The band gap and layer spacing shown for the following 11 sheets that contain zinc were obtained by calculation, with PBE+D3(BJ) as the method and the unnamed code as the code.

| crystal | form | band gap (eV) | layer spacing (Å) |
|---|---|---|---|
| ZnH2O2 | 4 layers | 2.349 | 4.552 |
| MgZnH4O4 | 2 layers | 2.560 | 4.597 |
| ZnSn3O4 | 3 layers | 1.497 | 4.628 |
| ZnSn2O3 | 2 layers | 1.565 | 4.733 |
| ZnCd3Se4 | 2 layers | 1.433 | 4.868 |
| ZnSiCS | 5 layers | 0.000 | 5.898 |
| Zn2NCl | 3 layers | 0.000 | 6.475 |
| ZnCuAsBr | 2 layers | 0.000 | 7.010 |
| ZnSnSe2 | parallel, Se over a hollow | 0.567 | 7.874 |
| ZnGa2S4 | 2 layers | 1.127 | 12.113 |
| ZnIn2S4 | 2 layers | 0.000 | 12.334 |

In most cases, a crystal whose band gap is larger has a smaller layer spacing. The trend does not hold for ZnGa2S4 and ZnSiCS. Although ZnGa2S4 has a larger band gap (1.127 eV versus 0.000 eV), its layer spacing is larger, at 12.113 Å compared with 5.898 Å. Of the crystals listed, 4 contain oxygen. Their mean band gap is 1.993 eV, compared with 0.447 eV for the others.